## Table of density and lattice parameter a for crystals of space group P-62m that contain nitrogen

The data set covers 8 crystals of space group P-62m that contain nitrogen. Their density and lattice parameter a are computed values, from PBEsol calculations run in VASP.

```json
[
  {"crystal": "WN", "density (g/cm³)": 15.232, "a (Å)": 5.0719},
  {"crystal": "Ta2CrN3", "density (g/cm³)": 11.881, "a (Å)": 5.0584},
  {"crystal": "TiTaWN3", "density (g/cm³)": 11.860, "a (Å)": 5.1058},
  {"crystal": "Re3S3N2", "density (g/cm³)": 11.383, "a (Å)": 6.5652},
  {"crystal": "TaNb2N3", "density (g/cm³)": 10.687, "a (Å)": 5.1379},
  {"crystal": "TaNb5N6", "density (g/cm³)": 9.677, "a (Å)": 5.1189},
  {"crystal": "Lu3Te3N", "density (g/cm³)": 8.489, "a (Å)": 7.2839},
  {"crystal": "Zr3HfCr2N6", "density (g/cm³)": 8.412, "a (Å)": 5.2356}
]
```

In most cases, the entries with a larger lattice parameter a are those with a lower density. One counter-example is Re3S3N2, whose lattice parameter a of 6.5652 Å is larger than the 5.1189 Å of TaNb5N6. Even so, its density is higher, at 11.383 g/cm³ compared with 9.677 g/cm³. WN (5.0719 Å) and TaNb2N3 (5.1379 Å) are almost matched in lattice parameter a, yet their density differs noticeably, at 15.232 g/cm³ and 10.687 g/cm³ respectively.